Calculated longitudinal speed of sound and shear modulus of crystals that contain nitrogen

Calculations with GFN1-xTB in tblite 0.8.0 gave the longitudinal speed of sound and shear modulus shown below for 16 crystals that contain nitrogen.

```
crystal     structure  longitudinal speed of sound (km/s)  shear modulus (GPa)
Ga3SbN4            Pm                               5.028                34.65
Al6GaAs6N          Cm                               5.074                29.47
B3AsN2             Cm                               8.665                83.46
Si2PbN4        P2_1/m                               5.433                44.14
ZrSi5N8         F-43m                               9.050                98.94
B4PN3           P-43m                              13.703               240.67
HfSi4GeN8         R3m                               8.172               140.31
ScGa5N6            R3                               5.421                42.01
Al3Ga3As5N       Pmm2                               4.785                28.38
Al2Ga6As7N       P3m1                               4.547                27.51
AlGa7As6N2         R3                               4.435                33.43
B6P5N            P31m                              11.467               155.89
B4P3N              Cm                              11.153               138.35
B8P3N5             Cm                              12.998               211.20
GaIn3AsN3          Cm                               3.718                14.36
B3PN2            Imm2                              13.345               230.28
```

The shear modulus and the longitudinal speed of sound tend to rise together. Where the shear modulus is higher, the longitudinal speed of sound is mostly higher. HfSi4GeN8 departs from the tendency relative to ZrSi5N8: a higher shear modulus (140.31 GPa against 98.94 GPa) with a lower longitudinal speed of sound (8.172 km/s against 9.050 km/s).

The extremes of shear modulus are 240.67 GPa for B4PN3 and 14.36 GPa for GaIn3AsN3. Mean shear modulus: 195.28 GPa for the 5 crystals that contain phosphorus, 52.42 GPa for the rest.